The table below lists the volume per atom, maximum atomic spin moment and density of 17 crystals of space group P-3m1, calculated with PBE+D3(BJ) in VASP. No calculation is behind the mean atomic mass. It is fixed by the formula.

```
crystal    volume per atom (Å³)  mean atomic mass (u)  max. spin moment of an atom (μB)  density (g/cm³)
VWSe4                     19.54                 91.78                             0.845             7.80
VWSe2S2                   18.27                 76.14                             0.781             6.92
Hf2VSnSe8                 23.28                 96.53                             1.354             6.88
Mn2Sb2Te5                 27.53                110.16                             4.121             6.64
VSnSe4                    22.38                 80.92                             1.326             6.00
VWS4                      16.92                 60.50                             0.719             5.94
LiV3Se6                   17.75                 63.36                             0.650             5.93
Zr2VSnSe8                 23.29                 81.99                             1.360             5.85
Ti2VSnSe8                 21.51                 74.76                             1.231             5.77
TiReS4                    17.74                 60.39                             0.373             5.65
Hf2VS6                    19.84                 66.70                             1.136             5.58
HfVS4                     18.94                 59.61                             1.102             5.23
ZrVSe2S2                  20.00                 60.70                             1.192             5.04
VSeS                      17.93                 53.99                             0.787             5.00
V2SeS3                    17.09                 46.17                             0.771             4.49
V2Se2S                    22.67                 58.38                             1.897             4.28
LiTi3O6                   10.68                 24.65                             0.408             3.83
```

Volume per atom and maximum atomic spin moment tend to rise together here, with some exceptions. Against the tendency, LiV3Se6 shows a larger volume per atom than V2SeS3 (17.75 Å³ vs. 17.09 Å³), while its maximum atomic spin moment is smaller (0.650 μB vs. 0.771 μB).